## Crystals that contain platinum and their elastic constant C33, volume per atom, shear modulus and bulk modulus

The table below lists 11 crystals that contain platinum with their elastic constant C33, volume per atom, shear modulus and bulk modulus. All values were calculated with EAM in LAMMPS 22 Jul 2025.

| crystal | C33 (GPa) | volume per atom (Å³) | shear modulus (GPa) | bulk modulus (GPa) |
|---|---|---|---|---|
| AlCu2Pt (P-3m1) | 99.20 | 13.208 | 24.5 | 92.93 |
| Cu9Au2Pt (P-3m1) | 179.80 | 12.623 | 32.0 | 100.23 |
| Au5Pt3 (P4mm) | 185.85 | 16.340 | 32.8 | 181.29 |
| Cu3AgPt2 (P3m1) | 214.21 | 13.451 | 45.5 | 144.86 |
| CoCu2Pt (P4mm) | 178.83 | 12.137 | 50.8 | 149.60 |
| Fe3Ni4Pt (P4/mmm) | 206.82 | 11.291 | 56.0 | 169.90 |
| Co3Ni3Pt2 (P4mm) | 241.96 | 11.649 | 60.8 | 200.47 |
| CoPt (NiAs type) | 333.87 | 12.877 | 66.1 | 233.34 |
| Co2PdPt (P4/mmm) | 242.37 | 12.995 | 66.2 | 210.46 |
| Ni6PdPt (P4/mmm) | 239.93 | 11.713 | 67.8 | 190.72 |
| Fe2Co3Pt (P-3m1) | 395.35 | 11.419 | 80.2 | 231.54 |

On the whole, a higher elastic constant C33 goes with a higher shear modulus in this table. Expect some exceptions. An example that breaks the pattern: Au5Pt3 (elastic constant C33 185.85 GPa, shear modulus 32.8 GPa) and CoCu2Pt (elastic constant C33 178.83 GPa, shear modulus 50.8 GPa). Although the elastic constant C33 of Au5Pt3 is higher, its shear modulus is lower. Taking only the 4 crystals that contain copper, the mean shear modulus comes to 38.2 GPa. The rest of the table gives 61.4 GPa. Among these crystals, Fe2Co3Pt has the highest shear modulus (80.2 GPa) and AlCu2Pt the lowest (24.5 GPa).